Calculations with PET-MAD-S 1.6+D3(BJ) in UPET have given us the lattice parameter a and transverse speed of sound of 10 crystals of space group Pmm2, which are set out in the table below.

| crystal | a (Å) | transverse speed of sound (km/s) |
|---|---|---|
| Cd2Hg2SeS3 | 4.21 | 1.40 |
| Zn3HgTe2Se2 | 4.19 | 1.90 |
| Mg3HgSe2S2 | 4.14 | 2.07 |
| AlGaIn2Sb4 | 4.45 | 2.07 |
| Mg2Cd2SeS3 | 4.10 | 2.14 |
| AlIn3SbAsP2 | 4.20 | 2.45 |
| Be2Cd2SeS3 | 3.72 | 2.54 |
| Ti2PdPtSiGe | 4.14 | 2.79 |
| AlInAsP | 4.05 | 2.83 |
| Al3InSbAsP2 | 4.07 | 2.98 |

Looking across the table, the lattice parameter a and the transverse speed of sound mostly move in opposite directions, so that a larger lattice parameter a usually comes with a lower transverse speed of sound. This tendency does not hold everywhere. AlIn3SbAsP2 has a larger lattice parameter a than Mg3HgSe2S2 (4.20 Å against 4.14 Å), yet its transverse speed of sound of 2.45 km/s is higher than the 2.07 km/s of Mg3HgSe2S2. Cd2Hg2SeS3 and AlIn3SbAsP2 have almost the same lattice parameter a (4.21 Å and 4.20 Å), yet their transverse speed of sound differs clearly, at 1.40 km/s and 2.45 km/s.